Calculated minimum optical phonon frequency, Debye temperature and Poisson's ratio for 10 crystals that contain boron are tabulated here. Method: PET-OMat-S, program: UPET 0.3.1.

| crystal | min. optical phonon at Γ (cm⁻¹) | elastic Debye temperature (K) | Poisson's ratio |
|---|---|---|---|
| CrAlB3 (Cm) | 248.30 | 934.32 | 0.23 |
| VWB2 (Amm2) | 218.73 | 673.56 | 0.21 |
| MnCoB2 (I-4m2) | 184.83 | 751.34 | 0.28 |
| FeCuBC (Amm2) | 172.22 | 481.79 | 0.33 |
| CoCuBC (Amm2) | 164.27 | 475.32 | 0.37 |
| CoNi3B2 (Fmm2) | 132.64 | 570.78 | 0.33 |
| YCoAgB2 (I-4m2) | 127.87 | 457.96 | 0.29 |
| Fe7NiB4 (Cmm2) | 94.15 | 633.55 | 0.28 |
| Cu2B2SeS3 (C2) | 77.16 | 482.36 | 0.27 |
| AlIn4BAs5P (Cm) | 42.29 | 281.21 | 0.28 |

The Debye temperature ranges from 281.21 K for AlIn4BAs5P to 934.32 K for CrAlB3. In most cases a higher minimum optical phonon frequency comes with a higher Debye temperature.

FeCuBC and Fe7NiB4 run against this: FeCuBC has the higher minimum optical phonon frequency (172.22 cm⁻¹ against 94.15 cm⁻¹), yet its Debye temperature is lower, 481.79 K against 633.55 K. A further exception: CoCuBC has the higher minimum optical phonon frequency (164.27 cm⁻¹ against 77.16 cm⁻¹), yet its Debye temperature is lower than that of Cu2B2SeS3 (475.32 K against 482.36 K).